For 9 crystals of space group C2/m that contain oxygen, the volume per atom, formation energy and density were calculated with SevenNet-l3i5+D3(BJ) in SevenNet, and the results are collected below. The mean atomic mass in the table is not a result of the calculations but follows directly from the formula.

```
crystal,volume per atom (Å³),formation energy (eV/atom),mean atomic mass (u),density (g/cm³)
ScAlO3,11.327,-3.3290,23.99,3.5
MgTiO3,10.463,-2.9731,24.03,3.8
Sc4GeO8,12.050,-3.0872,29.27,4.0
ZrTiO4,13.228,-3.1596,33.85,4.2
ScInCu2O4,13.279,-1.7544,43.86,5.5
Mg2In2O5,11.991,-2.0740,39.80,5.5
Ga2O3,10.757,-1.9234,37.49,5.8
Y6TaNbO14,13.342,-3.4038,46.88,5.8
Na2HfZnO4,11.556,-2.3747,44.23,6.4
```

- Among these crystals, ScAlO3 has the lowest density, 3.5 g/cm³, and Na2HfZnO4 the highest, 6.4 g/cm³.
- Crystals with a higher density tend to have a higher mean atomic mass as well.
- Ga2O3 and ScInCu2O4 provide a counterexample. The density of Ga2O3 is higher (5.8 g/cm³ against 5.5 g/cm³), but the mean atomic mass of Ga2O3 is lower (37.49 u against 43.86 u).
- The lower density of ScInCu2O4 compared with Ga2O3 comes entirely from the space its atoms occupy. Its atoms are heavier on average, but its volume per atom of 13.279 Å³, against 10.757 Å³ for Ga2O3, more than offsets this, as density is mass per atom divided by volume per atom.
- The mean density is 4.3 g/cm³ for the 3 crystals that contain scandium and 5.2 g/cm³ for those that do not.